## Point defects in crystals that contain nitrogen with their computed gap between filled and empty levels and outward shift of the neighbours

The table below lists the gap between filled and empty levels and outward shift of the neighbours of 10 point defects in crystals that contain nitrogen. All values were calculated with r2SCAN+D4 in the unnamed code.

```
crystal     crystal structure                                               defect  gap between filled and empty levels (eV)  mean outward shift of neighbours (Å)
Al4PN3                  P-43m                    N-on-P antisite, cell of 64 atoms                                      0.39                                 -0.27
In4PN3                  P-43m                          P vacancy, cell of 31 atoms                                      0.00                                 -0.23
Ga5InN6                  P3m1            N vacancy (site 2 of 6), cell of 47 atoms                                      0.00                                 -0.06
AgCNO                    Cmcm                          O vacancy, cell of 31 atoms                                      2.58                                 -0.03
AlGa6P4N3                 R3m            N vacancy (site 2 of 3), cell of 55 atoms                                      0.00                                 -0.02
AlGa3In2N6               P3m1           In vacancy (site 1 of 2), cell of 35 atoms                                      0.24                                  0.03
GaInN2                    R3m  N vacancy (next to 3 Ga and 1 In), cell of 27 atoms                                      0.00                                  0.05
NaLiAsPN4                 I-4                         Li vacancy, cell of 31 atoms                                      0.00                                  0.08
AlN               zinc blende                         Al vacancy, cell of 53 atoms                                      0.32                                  0.20
Ga4P3N                  P-4m2                    P-on-N antisite, cell of 32 atoms                                      0.99                                  0.26
```

In this table the gap between filled and empty levels and the outward shift of the neighbours show no clear relation to each other.